Band gaps across crystals that contain yttrium

The numbers in this table are calculated, not measured: band gaps for 13 crystals that contain yttrium, from PBE runs in Quantum ESPRESSO 7.5. The column for mean atomic mass is just taken from the formula, no calculation involved.

| crystal | structure | band gap (eV) | mean atomic mass (u) |
|---|---|---|---|
| LaY | P3m1 | 0.000 | 114 |
| YSn3 | Cu3Au type | 0.000 | 111 |
| YZrHfTi | Cm | 0.000 | 102 |
| YHfNbAl | Pmm2 | 0.000 | 97 |
| La3YN4 | Pm-3m | 0.000 | 70 |
| Y4P3N | Pm-3m | 0.000 | 58 |
| YScIn2N4 | C2/m | 1.688 | 52 |
| YAlInN3 | P3m1 | 1.580 | 45 |
| Y3Al3In2N8 | Cm | 1.432 | 43 |
| Y2AlGaN4 | P3m1 | 1.189 | 41 |
| YGa2BN4 | Pm | 0.976 | 37 |
| LaY3Al4O12 | Im-3m | 3.004 | 35 |
| YSc9Ga2N12 | C2/m | 0.441 | 33 |

On the whole, crystals with a larger band gap have a lower mean atomic mass, though not every pair follows this. YScIn2N4 and YSc9Ga2N12 don't fit this. The band gap of YScIn2N4 is larger (1.688 eV vs. 0.441 eV), but its mean atomic mass of 52 u is higher than the 33 u of YSc9Ga2N12. YAlInN3 and YGa2BN4 are another exception: YAlInN3 has the larger band gap (1.580 eV against 0.976 eV), yet its mean atomic mass is higher than that of YGa2BN4 (45 u against 37 u). If we group the 5 crystals that contain aluminium on their own, their band gap averages 1.441 eV. The others average 0.388 eV.

Calculated band gaps with PBE are, as a rule, smaller than what is measured.